### Maximum atomic spin moment, mean nearest-neighbour distance and lattice parameter b of crystals of space group P1

The calculations cover 11 crystals of space group P1. They were run with PBEsol in the unnamed plane-wave code. The table collects the resulting maximum atomic spin moment, mean nearest-neighbour distance and lattice parameter b. The mean atomic mass follows from the formula, not from the calculations.

```
crystal         mean atomic mass (u)  max. spin moment of an atom (μB)  mean nearest-neighbour distance (Å)  b (Å)
MgHf2CdFe4Re4                 121.83                              1.44                                 2.61   5.01
GaFe2AgTe4                     99.96                              2.91                                 2.58   7.41
Co6PtRh4Ir                     96.04                              1.87                                 2.53   5.27
FeGe2Te2Se                     89.21                              2.85                                 2.62   6.90
CoCu2Ag2Rh3                    88.81                              1.76                                 2.54   5.37
CoCuAgRh                       83.31                              1.83                                 2.51   5.27
HfMn3Fe3Si4Ge2                 59.11                              1.56                                 2.42   4.90
HfMn3Fe3Si5Ge                  55.68                              1.52                                 2.41   4.87
Al3Co8Si5                      43.30                              0.39                                 2.29   6.27
Ti2NbVO8                       30.63                              1.15                                 1.92   5.49
Ti5V3O16                       27.01                              0.91                                 1.85   5.39
```

A larger maximum atomic spin moment usually means a larger mean nearest-neighbour distance in this table. The link is a tendency, not an exact one. One exception is CoCuAgRh against MgHf2CdFe4Re4. CoCuAgRh has the larger maximum atomic spin moment (1.83 μB against 1.44 μB). Yet its mean nearest-neighbour distance is smaller: 2.51 Å against 2.61 Å. Consider the 5 crystals that contain iron. Their maximum atomic spin moment averages 2.06 μB. For all other crystals, the average is 1.32 μB.